Point defects in crystals that contain sulfur and their change in volume per atom and distance to the site's neighbours

The change in volume per atom and distance to the site's neighbours shown here for 12 point defects in crystals that contain sulfur were obtained by calculation, with PBEsol as the method and Quantum ESPRESSO 7.5 as the program.

```
crystal     crystal structure                      defect  change in volume (%)  mean distance to neighbours (Å)
ZnS                       R3m                      20% Ga                   3.8                             2.36
SnPb4S5                  R-3m                      25% Ga                  -6.8                             2.74
ZnHgSeS                   R3m                      25% Ag                   1.2                             2.51
TiSnS4                    I-4  Al-doped, cell of 30 atoms                  -1.6                             2.26
Cd2TeS                   P3m1                    5.56% Al                  -0.2                             2.53
Sc2SnS4                P4/mmm                       25% N                  -7.7                             2.57
Pb2SeS                 P4/nmm  Cl-doped, cell of 32 atoms                   0.8                             3.10
TaCu3S4                 P-43m  Br-doped, cell of 32 atoms                   0.9                             2.69
ZnCdSeS                   R3m                    14.3% Br                   3.1                             2.77
SrLa2Se2S2                 Cc                       25% P                   0.5                             3.14
LiTiS2                  P-3m1                      25% As                   3.7                             2.61
HgS               zinc blende  Se-doped, cell of 32 atoms                   0.8                             2.64
```

Knowing the change in volume per atom of a crystal in this table tells us little about its distance to the site's neighbours. The change in volume per atom spans from -7.7 % for Sc2SnS4 with 25% N up to 3.8 % for ZnS with 20% Ga. The 3 crystals that contain tin have a mean change in volume per atom of -5.4 %, the others one of 1.6 %.